Computed mean nearest-neighbour distance, maximum zone-centre phonon frequency without LO shift and density of crystals of space group P6/mmm

The mean nearest-neighbour distance, maximum zone-centre phonon frequency without LO shift and density of 13 crystals of space group P6/mmm were determined by PET-OMat-S calculations in UPET 0.3.1 and are presented below.

| crystal | mean nearest-neighbour distance (Å) | max. phonon at Γ, no LO shift (cm⁻¹) | density (g/cm³) |
|---|---|---|---|
| Li2Pd | 2.534 | 469 | 4.7 |
| WTeO6 | 1.930 | 1000 | 5.5 |
| SnSb | 3.090 | 111 | 6.9 |
| CaZrCo10 | 2.476 | 322 | 7.4 |
| MgGa6Co6 | 2.505 | 315 | 7.6 |
| BaZrNi10 | 2.481 | 342 | 8.2 |
| LaNi3Sn2 | 2.705 | 244 | 8.2 |
| YRu3Sn2 | 2.776 | 268 | 8.9 |
| YPd4B | 2.429 | 587 | 9.0 |
| LaYRu6Sn4 | 2.784 | 267 | 9.1 |
| La2Pt3Ru3B4 | 2.327 | 618 | 11.8 |
| HfPt6Si6 | 2.515 | 458 | 12.3 |
| GdPt5 | 2.761 | 229 | 17.0 |

Crystals with a larger mean nearest-neighbour distance tend to have a lower maximum zone-centre phonon frequency without LO shift. One departure from the trend concerns Li2Pd and CaZrCo10: the mean nearest-neighbour distance of Li2Pd is larger (2.534 Å versus 2.476 Å), yet its maximum zone-centre phonon frequency without LO shift (469 cm⁻¹) is higher than that of CaZrCo10 (322 cm⁻¹). Among the crystals considered, SnSb has the largest mean nearest-neighbour distance (3.090 Å), while WTeO6 has the smallest (1.930 Å).